Each of the 8 films with (010) faces in the table has its mean nearest-neighbour distance, work function and surface energy listed, as calculated with LDA in the unnamed code.

```
crystal       crystal structure    film  mean nearest-neighbour distance (Å)  work function (eV)  surface energy (J/m²)
TiVO4(010)                 Cmmm   6.4 Å                               1.8191                 5.3                   0.56
Si4Ge3C(010)                 Cm   9.2 Å                               2.1134                 4.9                   1.06
Pt2SiGe(010)             Pmc2_1   6.0 Å                               2.3505                 5.0                   2.04
NiPdGe2(010)             Pmc2_1  11.9 Å                               2.3714                 4.6                   1.85
Ta2AsP(010)                Imm2   6.7 Å                               2.4822                 4.9                   2.89
Cu2AgSn(010)             P2_1/m   8.7 Å                               2.5841                 4.9                   1.04
NiAuSn8(010)               C222  22.8 Å                               2.6713                 4.3                   0.54
CsK4(010)                  C2/m   7.4 Å                               4.3502                 2.4                   0.12
```

The work function and the mean nearest-neighbour distance tend to move in opposite directions: a larger work function usually comes with a smaller mean nearest-neighbour distance. Compare Cu2AgSn(010) with NiPdGe2(010). With 4.9 eV, Cu2AgSn(010) has a larger work function than NiPdGe2(010) (4.6 eV), and still its mean nearest-neighbour distance of 2.5841 Å is larger than that of NiPdGe2(010), which is 2.3714 Å. The mean nearest-neighbour distance ranges from 1.8191 Å for TiVO4(010) up to 4.3502 Å for CsK4(010).